Crystals of space group Amm2: volume per atom and density

I calculated the volume per atom and density of 9 crystals of space group Amm2 with Stillinger-Weber, running LAMMPS 22 Jul 2025, and set out the values in the table below. The mean atomic mass in the table is not a result of the calculations. It follows directly from the chemical formula.

| crystal | volume per atom (Å³) | mean atomic mass (u) | density (g/cm³) |
|---|---|---|---|
| ZnCd3S4 | 23.51 | 66.36 | 4.69 |
| Zn4Se3S | 22.07 | 66.31 | 4.99 |
| Zn3CdTe2S2 | 25.26 | 78.48 | 5.16 |
| Zn2Cd2TeSeS2 | 25.11 | 78.28 | 5.18 |
| ZnCd3Te3S | 29.90 | 102.18 | 5.67 |
| Zn3CdTe4 | 29.69 | 102.37 | 5.73 |
| Zn7HgTe2Se6 | 24.89 | 86.70 | 5.79 |
| ZnCdHg2S4 | 23.66 | 88.40 | 6.20 |
| ZnHg3TeSe2S | 27.05 | 123.09 | 7.56 |

By and large, mean atomic mass and volume per atom move in the same direction in this table. Consider ZnCdHg2S4 and Zn3CdTe2S2. The mean atomic mass is 88.40 u for ZnCdHg2S4 and 78.48 u for Zn3CdTe2S2, so ZnCdHg2S4 has the higher mean atomic mass. Its volume per atom, however, is smaller: 23.66 Å³, as against 25.26 Å³. A further exception concerns ZnHg3TeSe2S and ZnCd3Te3S: ZnHg3TeSe2S has the higher mean atomic mass (123.09 u against 102.18 u), yet its volume per atom of 27.05 Å³ is smaller than the 29.90 Å³ of ZnCd3Te3S. Averaged over the 6 crystals that contain tellurium, the volume per atom is 26.98 Å³. For the remaining crystals the mean is 23.08 Å³.